Computed effective electron mass and minimum optical phonon frequency for a set of crystals of space group Cmmm

For 12 crystals of space group Cmmm, the table gives the effective electron mass and minimum optical phonon frequency as calculated with PBE. The calculations were run in the unnamed code. The mean atomic mass in the table is not a result of the calculations. It follows directly from the chemical formula.

```
crystal      electron mass (mₑ)  mean atomic mass (u)  min. optical phonon at Γ (cm⁻¹)
Ba3Ti2SnO9                2.417                  51.4                             -276
Ba2SrTi3O9                0.602                  43.3                             -213
Ba4MgZr5O15               0.825                  50.8                             -212
YNbO4                     0.897                  41.0                             -212
Ba4Zr5SnO15               0.893                  54.6                             -143
SrCaZr2O6                 0.551                  40.6                             -114
NaLaHf2O6                 0.932                  61.5                             -107
Ba4Zr5PbO15               0.553                  58.1                              -92
Ba2SrSn3O9                0.150                  57.5                              -44
Ge2Sn3O10                 0.170                  44.1                               72
HfSi2SnO8                 0.362                  40.1                               88
SiGeO4                    0.322                  27.5                              183
```

In this table, a higher minimum optical phonon frequency mostly goes along with a smaller effective electron mass. One exception is NaLaHf2O6 compared with Ba2SrTi3O9: its minimum optical phonon frequency is higher, -107 cm⁻¹ against -213 cm⁻¹, but its effective electron mass of 0.932 mₑ is larger than the 0.602 mₑ of Ba2SrTi3O9. Likewise, HfSi2SnO8 has a higher minimum optical phonon frequency than Ba2SrSn3O9 (88 cm⁻¹ and -44 cm⁻¹), while its effective electron mass is larger than that of Ba2SrSn3O9 (0.362 mₑ and 0.150 mₑ). The two ends of the minimum optical phonon frequency column are SiGeO4, whose value of 183 cm⁻¹ is the highest, and Ba3Ti2SnO9, whose value of -276 cm⁻¹ is the lowest. Taken together, the 6 crystals in the table that contain barium have a mean minimum optical phonon frequency of -163 cm⁻¹. For the other crystals, the mean is -15 cm⁻¹. Negative entries in the phonon frequency table represent imaginary frequencies. Where such a value appears, the structure is not stable in the form given. Calculations of this kind do not show whether all of these crystals can be made, and some of them exist only on paper.